We calculated the ionisation energy and minimum direct gap of 11 films with (100) faces with WC in GPAW 26.7.0, and the results are listed below. The structures used here come from an earlier relaxation with r2SCAN.

```
crystal	crystal structure	film	ionisation energy (eV)	minimum direct gap (eV)
RbO(100)	Immm	10.4 Å	2.055	1.0
TiWO5(100)	Pmn2_1	3.8 Å	6.856	2.6
Ga3In2Sb5(100)	Imm2	8.9 Å	4.485	0.8
BaH2(100)	Pnma	13.3 Å	4.724	3.0
AlInAsP(100)	Pmn2_1	6.1 Å	5.433	0.7
Al4InSb4P(100)	I-4	19.2 Å	4.853	0.7
Pb2SeS(100)	P4/nmm	4.3 Å	4.666	1.7
PbSbS2Br(100)	C2/m	13.7 Å	5.140	1.0
GaAlN2(100)	Pca2_1	13.6 Å	5.699	2.3
CdPb2S3(100)	Immm	4.0 Å	4.842	2.1
Ag2S3(100)	Fdd2	12.0 Å	5.424	1.0
```

Knowing the ionisation energy of a crystal here tells you little about its minimum direct gap. Looking down the ionisation energy column, the largest value belongs to TiWO5(100) (6.856 eV) and the smallest to RbO(100) (2.055 eV).